Calculated values of minimum direct gaps follow for 17 crystals of space group C2. Method: PBE0@PBE. Program: GPAW. Geometry relaxation was done with a different method, PBEsol, before these calculations. Mean atomic mass comes from the chemical formula, not from the calculations.

| crystal | minimum direct gap (eV) | mean atomic mass (u) |
|---|---|---|
| SiCO4 | 7.842 | 17.3 |
| Li4SiCS6 | 3.213 | 21.7 |
| ZrSi2O6 | 7.990 | 27.0 |
| SiGe3O8 | 6.460 | 31.2 |
| MgZn2O3 | 3.971 | 33.8 |
| CaZn2O3 | 4.156 | 36.5 |
| Ge2SnO6 | 5.144 | 40.0 |
| AuAsP2O7 | 4.791 | 40.5 |
| MgAl2Se2S2 | 4.634 | 42.9 |
| SnO2 | 4.780 | 50.2 |
| Al2In5N7 | 2.139 | 51.9 |
| AgAsO2 | 4.613 | 53.7 |
| MgGa2Se2S2 | 3.952 | 55.1 |
| ZnCd2S3 | 3.096 | 64.4 |
| MgIn2Se2S2 | 3.079 | 68.0 |
| Ga3In2As5 | 1.348 | 81.3 |
| Cd6TeSe3S2 | 2.128 | 91.9 |

ZrSi2O6 has the largest minimum direct gap in the table, at 7.990 eV. Ga3In2As5 has the smallest, at 1.348 eV. Crystals with a higher mean atomic mass mostly have a smaller minimum direct gap. Compare AuAsP2O7 and Li4SiCS6. Mean atomic mass: 40.5 u and 21.7 u. Minimum direct gap: 4.791 eV and 3.213 eV. So AuAsP2O7 has the higher mean atomic mass but the larger minimum direct gap. Moving down the group in MgAl2Se2S2 4.634 eV, MgGa2Se2S2 3.952 eV, MgIn2Se2S2 3.079 eV, the minimum direct gap decreases every time. Mean minimum direct gap: 6.376 eV for the 4 crystals that contain silicon, 3.679 eV for the rest.